### Crystals of space group P3m1 that contain selenium: density, formation energy and volume per atom

For 11 crystals of space group P3m1 that contain selenium, density, formation energy and volume per atom were calculated with LDA using CP2K and are tabulated below.

| crystal | density (g/cm³) | formation energy (eV/atom) | volume per atom (Å³) |
|---|---|---|---|
| Y5AsTe3Se3 | 5.8 | -1.11 | 27.30 |
| Zn6TeSeS4 | 4.9 | -0.77 | 20.56 |
| Al8Se7S | 3.5 | -0.75 | 23.59 |
| Cd6TeSeS4 | 5.3 | -0.57 | 26.33 |
| Zn5HgTeSe5 | 6.1 | -0.53 | 23.73 |
| Zn3HgTe2Se2 | 6.5 | -0.40 | 26.06 |
| AlGe2SbSe5 | 5.8 | -0.37 | 22.07 |
| Bi5SbSe6 | 8.1 | -0.25 | 27.98 |
| Hg6TeSeS4 | 8.0 | -0.21 | 26.75 |
| Bi5AsTe3Se3 | 8.2 | -0.16 | 29.33 |
| Sb2TeSe | 6.5 | -0.16 | 28.59 |

With only one element changing down its group, the formation energy increases throughout: Zn6TeSeS4 -0.77 eV/atom, Cd6TeSeS4 -0.57 eV/atom, Hg6TeSeS4 -0.21 eV/atom. In most cases a crystal with a higher density also has a higher formation energy. Bi5SbSe6 is an exception: its density is higher than that of Sb2TeSe (8.1 g/cm³ against 6.5 g/cm³), yet its formation energy is lower (-0.25 eV/atom against -0.16 eV/atom). Likewise, Y5AsTe3Se3 has a higher density than Al8Se7S (5.8 g/cm³ against 3.5 g/cm³), and its formation energy (-1.11 eV/atom) is nonetheless lower than that of Al8Se7S (-0.75 eV/atom). The 3 crystals that contain antimony have a mean formation energy of -0.26 eV/atom, the others one of -0.56 eV/atom. These calculations do not show whether all of these crystals can be made. Some exist only on paper.